This table holds calculated Young's modulus and mean nearest-neighbour distance for 11 crystals with the Heusler structure. The calculations used r2SCAN and were run in VASP.

```
crystal  Young's modulus (GPa)  mean nearest-neighbour distance (Å)
Cs2BrCl                   23.8                                3.670
AlRu2Mo                  254.7                                2.634
LaTlHg2                   31.0                                3.263
AlGaNi2                  173.9                                2.483
V2FeMo                   304.4                                2.559
MnCo2Sb                  228.9                                2.587
MnCo2Si                  327.5                                2.419
MnPd2Sn                   94.0                                2.769
TaFe2W                   203.3                                2.629
ZrAlCu2                  144.2                                2.686
ScTaFe2                  264.2                                2.644
```

The highest Young's modulus in the table belongs to MnCo2Si (327.5 GPa), the lowest to Cs2BrCl (23.8 GPa). Where the mean nearest-neighbour distance is larger, the Young's modulus is mostly lower. Against this trend, ScTaFe2 has a Young's modulus of 264.2 GPa, which is higher than the 173.9 GPa of AlGaNi2, although its mean nearest-neighbour distance of 2.644 Å is larger than the 2.483 Å of AlGaNi2.